Calculation setup: r2SCAN, code unnamed. The table gives density of states near the Fermi level, substitution energy and distance to the site's neighbours for 13 bismuth-doped crystals.

| crystal | crystal structure | defect | DOS within 0.4 eV of the Fermi level (states/eV per atom) | substitution energy (eV) | mean distance to neighbours (Å) |
|---|---|---|---|---|---|
| CoSn2 | I4/mcm | Bi-doped, cell of 24 atoms | 0.513 | 0.8 | 3.1779 |
| GeSn2Te4 | P-1 | Bi-doped, cell of 35 atoms | 0.356 | 0.1 | 3.1380 |
| TiPtTe2Se2 | – | Bi-doped, sheet, cell of 24 atoms | 0.324 | 1.3 | 2.9963 |
| BaSrSi4 | P-3m1 | Bi-doped, cell of 24 atoms | 0.231 | 0.8 | 2.7480 |
| TiCoSi | P-62m | Bi-doped, cell of 27 atoms | 0.667 | 3.1 | 2.6837 |
| Cu2GeSe3 | Imm2 | Bi-doped, cell of 30 atoms | 0.244 | 1.8 | 2.6200 |
| Si4Ge3SnC2 | Cm | Bi-doped, cell of 30 atoms | 0.087 | 1.8 | 2.6116 |
| TaMoCN | P3m1 | Bi-doped, cell of 32 atoms | 0.292 | 7.2 | 2.4350 |
| TaNbN2 | P-6m2 | Bi-doped, cell of 36 atoms | 0.173 | 6.7 | 2.4249 |
| Ta3Nb5N8 | Pm | Bi-doped, cell of 32 atoms | 0.203 | 6.9 | 2.4095 |
| Ta2Nb3C5 | R-3m | Bi-doped, cell of 40 atoms | 0.304 | 7.7 | 2.3566 |
| TiTaCN | R3m | Bi-doped, cell of 28 atoms | 0.304 | 7.6 | 2.3552 |
| NbC | rock salt | Bi-doped, cell of 32 atoms | 0.317 | 7.4 | 2.3482 |

The substitution energy of Bi-doped Ta2Nb3C5 is the highest in the set (7.7 eV), and that of Bi-doped GeSn2Te4 is the lowest (0.1 eV). Crystals with a higher substitution energy tend to have a smaller distance to the site's neighbours, though not without exceptions. The tendency breaks for Bi-doped Ta2Nb3C5 and Bi-doped NbC. Although the substitution energy of Bi-doped Ta2Nb3C5 (7.7 eV) is higher than that of Bi-doped NbC (7.4 eV), the distance to the site's neighbours of Bi-doped Ta2Nb3C5 (2.3566 Å) is larger than that of Bi-doped NbC (2.3482 Å). Mean substitution energy: 7.2 eV for the 5 crystals that contain tantalum, 2.1 eV for the remaining ones.